For 15 crystals of two elements, the mean nearest-neighbour distance, density and maximum zone-centre phonon frequency without LO shift were calculated with CHGNet 0.3.0, using the chgnet package, and are collected in the following table. The mean atomic mass in the table was not calculated but follows from the formula of each crystal.

| crystal | mean nearest-neighbour distance (Å) | density (g/cm³) | mean atomic mass (u) | max. phonon at Γ, no LO shift (cm⁻¹) |
|---|---|---|---|---|
| AlB2 (P6/mmm) | 1.9518 | 3.16 | 16.2 | 745.32 |
| CuO (P4_2/mmc) | 1.9530 | 5.94 | 39.8 | 408.85 |
| TiB2 (P6/mmm) | 1.9610 | 4.50 | 23.2 | 636.41 |
| BP (zinc blende) | 1.9664 | 2.96 | 20.9 | 507.61 |
| SiC (NiAs type) | 2.0345 | 3.96 | 20.0 | 632.32 |
| TiN (rock salt) | 2.1238 | 5.36 | 30.9 | 270.79 |
| Al3Pt2 (P-3m1) | 2.5297 | 9.60 | 94.2 | 282.00 |
| ZnS (NiAs type) | 2.5602 | 4.82 | 48.7 | 242.10 |
| ZrCo2 (cubic Laves) | 2.5824 | 8.43 | 69.7 | 152.83 |
| SiSn (wurtzite) | 2.6218 | 4.39 | 73.4 | 299.46 |
| FeTe (rock salt) | 2.6622 | 8.07 | 91.7 | 84.08 |
| HgSe (wurtzite) | 2.6992 | 7.53 | 139.8 | 146.86 |
| GeSn (zinc blende) | 2.7038 | 5.22 | 95.7 | 143.21 |
| LuAu (CsCl type) | 3.0600 | 14.00 | 186.0 | 45.82 |
| YIn3 (Cu3Au type) | 3.2891 | 7.15 | 108.3 | 70.25 |

The density is highest for LuAu (14.00 g/cm³) and lowest for BP (2.96 g/cm³). A tendency can be seen for the density to be higher where the mean atomic mass is higher. Against this tendency, SiSn has a higher mean atomic mass than TiN (73.4 u against 30.9 u) and still a lower density (4.39 g/cm³ against 5.36 g/cm³). The heavier atoms of SiSn would by themselves give a higher density. This is outweighed, however, by a volume per atom of 27.8 Å³, against 9.6 Å³ for TiN, and since density is mean atomic mass divided by volume per atom, SiSn ends up the less dense of the two. Averaged over the 3 crystals that contain boron, the density comes to 3.54 g/cm³. The other crystals give a mean of 7.04 g/cm³.